Table lists 9 crystals that contain nitrogen with longitudinal speed of sound, mean nearest-neighbour distance and elastic constant C12, calculated with SevenNet-0 in SevenNet 0.13.0. Whether every crystal listed here can be synthesized is not settled by calculations of this kind, and some are known only on paper.

| crystal | structure | longitudinal speed of sound (km/s) | mean nearest-neighbour distance (Å) | C12 (GPa) |
|---|---|---|---|---|
| SrEuNF | R3m | 4.088 | 2.5598 | 40.1 |
| Sr2TiN2Cl2 | I4/mmm | 4.817 | 2.4187 | 66.6 |
| YAlN2 | P3m1 | 6.262 | 2.0131 | 79.6 |
| ZnGeN2 | R3m | 6.503 | 1.8927 | 116.2 |
| Sc3InN4 | R-3m | 7.388 | 2.2634 | 123.0 |
| Hf2TeN2 | P-3m1 | 4.530 | 2.3338 | 132.4 |
| ZrHf2N2 | R3m | 4.721 | 2.2679 | 151.7 |
| Hf2Ti2VN5 | R3m | 6.333 | 2.1631 | 188.5 |
| Ta2NbN3 | P-6 | 5.789 | 2.0932 | 251.3 |

- Of all entries, SrEuNF has the largest mean nearest-neighbour distance and ZnGeN2 the smallest (2.5598 Å and 1.8927 Å).
- Crystals with a larger mean nearest-neighbour distance mostly have a lower longitudinal speed of sound.
- Exception: Sc3InN4 has the larger mean nearest-neighbour distance (2.2634 Å vs 2.0131 Å for YAlN2), but its longitudinal speed of sound is higher (7.388 km/s vs 6.262 km/s).
- Mean nearest-neighbour distance is almost the same for Sc3InN4 and ZrHf2N2, 2.2634 Å and 2.2679 Å. Longitudinal speed of sound differs clearly: 7.388 km/s and 4.721 km/s.